Density, minimum optical phonon frequency and maximum zone-centre phonon frequency without LO shift for crystals that contain potassium, as calculated

For 10 crystals that contain potassium, the table gives the density, minimum optical phonon frequency and maximum zone-centre phonon frequency without LO shift. These are calculated values, obtained with PET-OMAD-S in UPET 0.3.1. Note the difference in origin: the mean atomic mass follows from the formula, while the other values were calculated.

| crystal | structure | density (g/cm³) | min. optical phonon at Γ (cm⁻¹) | max. phonon at Γ, no LO shift (cm⁻¹) | mean atomic mass (u) |
|---|---|---|---|---|---|
| K2WO4 | C2/m | 4.252 | 20.94 | 915.9 | 46.6 |
| KScTeS | Pmm2 | 2.833 | 27.74 | 314.5 | 60.9 |
| K2PdC2 | P-3m1 | 2.960 | 48.80 | 1818.3 | 41.7 |
| KLiTe | P4/nmm | 3.312 | 66.65 | 327.7 | 57.9 |
| K2InBiI6 | Fm-3m | 4.163 | -55.23 | 105.2 | 116.3 |
| KZnP | P6_3/mmc | 3.160 | 56.83 | 321.9 | 45.2 |
| KBiO3 | cubic perovskite | 6.584 | 93.62 | 542.0 | 59.2 |
| K2ScTlCl6 | P4/mmm | 2.830 | -144.90 | 367.4 | 54.0 |
| KAuF4 | I4/mcm | 5.010 | 51.03 | 577.1 | 52.0 |
| KAuH2S2 | Pm | 4.419 | 23.43 | 2494.3 | 50.4 |

Of all the crystals in the table, KAuH2S2 has the highest maximum zone-centre phonon frequency without LO shift, 2494.3 cm⁻¹, and K2InBiI6 the lowest, 105.2 cm⁻¹. If we compare two crystals, the one with the higher mean atomic mass will in most cases have the lower maximum zone-centre phonon frequency without LO shift. KBiO3 and KZnP go against this. Although KBiO3 has the higher mean atomic mass of the two (59.2 u and 45.2 u), its maximum zone-centre phonon frequency without LO shift of 542.0 cm⁻¹ is higher than the 321.9 cm⁻¹ of KZnP. In the table of phonon frequencies, a negative value stands for an imaginary frequency. When one appears, the structure is not stable in this form.